Here we give the Poisson's ratio, elastic constant C33 and volume per atom for 13 crystals of three elements. These are calculated values, obtained with PBEsol in VASP.

```
crystal   structure  Poisson's ratio  C33 (GPa)  volume per atom (Å³)
Be5SeS4       I-4m2             0.22     152.59                 14.70
HfTaB2       P4/mmm             0.25     515.38                 12.67
Ti2CO          R-3m             0.25     409.05                  9.79
Pb3TeSe2      P-3m1             0.26      71.69                 30.00
Al2SbP          R3m             0.27     131.82                 24.63
Ti2Al5Mo     P4/mmm             0.28     203.00                 15.32
Be2CdS3       I-4m2             0.29     136.92                 17.23
HfGeN2       P4/mmm             0.32     391.74                 11.54
YH2Cl        P6/mmm             0.33     235.71                 16.33
CaIn2Te4        I-4             0.34      12.15                 34.71
MgCdSe2         R3m             0.36      77.47                 27.17
Ga2FePt      P4/mmm             0.38     260.68                 13.00
TiMoN           R3m             0.39     435.76                 11.96
```

The highest elastic constant C33 in the table, 515.38 GPa, is found for HfTaB2. At the other end, CaIn2Te4 has the lowest elastic constant C33, 12.15 GPa. Where the elastic constant C33 is higher, the volume per atom is usually smaller.

The rule does not hold for every pair. Although HfTaB2 has the higher elastic constant C33 (515.38 GPa, compared with 409.05 GPa for Ti2CO), its volume per atom of 12.67 Å³ is larger than the 9.79 Å³ of Ti2CO. Averaged over the 3 crystals that contain selenium, the elastic constant C33 is 100.58 GPa. For the remaining crystals the mean is 273.22 GPa.